# A look at ionisation energy and minimum direct gap in films with (010) faces

Calculations with HSE06@PBE, run in GPAW, supplied the ionisation energy and minimum direct gap of the 14 films with (010) faces collected in the table below. The structures themselves were not optimized in this step but had already been relaxed with PBEsol.

| crystal | crystal structure | film | ionisation energy (eV) | minimum direct gap (eV) |
|---|---|---|---|---|
| Al2GaAs3(010) | Imm2 | 6.0 Å | 5.5 | 1.4 |
| GaIn2AsP2(010) | Imm2 | 18.4 Å | 5.3 | 1.5 |
| Cs2HfS3(010) | P2_1/m | 7.7 Å | 5.0 | 3.7 |
| K4NaCl5(010) | Immm | 6.2 Å | 7.2 | 6.1 |
| GaIn4AsP4(010) | Cm | 6.2 Å | 5.6 | 1.3 |
| Ga5SbAs4(010) | Imm2 | 10.2 Å | 4.9 | 1.2 |
| Ge2N2O(010) | Cc | 5.4 Å | 7.8 | 4.1 |
| AlAsN2O(010) | Cc | 11.6 Å | 7.3 | 3.6 |
| Cd3TeSeS(010) | Cm | 4.3 Å | 6.2 | 2.8 |
| GaAlP2(010) | Pmc2_1 | 13.3 Å | 5.9 | 2.4 |
| Al3InN4(010) | Cm | 6.4 Å | 6.4 | 3.0 |
| SnSiO4(010) | P2_1/c | 4.6 Å | 9.3 | 3.7 |
| LiBeBO3(010) | P-1 | 7.9 Å | 7.5 | 6.4 |
| TaNbO5(010) | P2_1/m | 5.7 Å | 7.3 | 4.5 |

As a rule, crystals with a larger minimum direct gap here also have a higher ionisation energy, though the pattern is not without exceptions. Not every crystal follows suit. Although Cs2HfS3(010) exceeds GaAlP2(010) in minimum direct gap, with 3.7 eV against 2.4 eV, its ionisation energy of 5.0 eV is lower than that of GaAlP2(010), which is 5.9 eV.

Averaged over the 5 crystals that contain oxygen, the ionisation energy comes to 7.8 eV. The remaining crystals average 5.8 eV. The ionisation energy spans a range from 4.9 eV for Ga5SbAs4(010) up to 9.3 eV for SnSiO4(010).